The following table gathers 12 crystals that contain lead, together with their mean nearest-neighbour distance and band gap as calculated at the r2SCAN+rVV10 level in the unnamed code.

<table>
<tr><th>crystal</th><th>mean nearest-neighbour distance (Å)</th><th>band gap (eV)</th></tr>
<tr><td>BaPbAsCl (Pmm2)</td><td>3.00</td><td>0.00</td></tr>
<tr><td>Ba2CaTi4PbO12 (Fmm2)</td><td>2.03</td><td>2.61</td></tr>
<tr><td>Pb6Te3SeS2 (Pmmm)</td><td>3.12</td><td>0.21</td></tr>
<tr><td>PbTe (rock salt)</td><td>3.24</td><td>1.02</td></tr>
<tr><td>ThPbBr6 (P-31c)</td><td>2.86</td><td>3.52</td></tr>
<tr><td>La2ZrPbO6 (R32)</td><td>2.18</td><td>2.02</td></tr>
<tr><td>SnPb3Te4 (Pm-3m)</td><td>3.23</td><td>0.20</td></tr>
<tr><td>BaPbPCl (Pmm2)</td><td>2.94</td><td>0.00</td></tr>
<tr><td>ThPbI6 (P-31c)</td><td>3.09</td><td>2.64</td></tr>
<tr><td>SiGe2Pb3 (P3m1)</td><td>2.70</td><td>0.00</td></tr>
<tr><td>BaPbNCl (Pmm2)</td><td>2.60</td><td>0.00</td></tr>
<tr><td>ThPbI2Br4 (Cc)</td><td>2.92</td><td>3.18</td></tr>
</table>

A plot of the band gap against the mean nearest-neighbour distance would show the points scattered without a clear trend. The series BaPbNCl 2.60 Å, BaPbPCl 2.94 Å, BaPbAsCl 3.00 Å shows what happens when one element moves down its group: the mean nearest-neighbour distance rises with every step.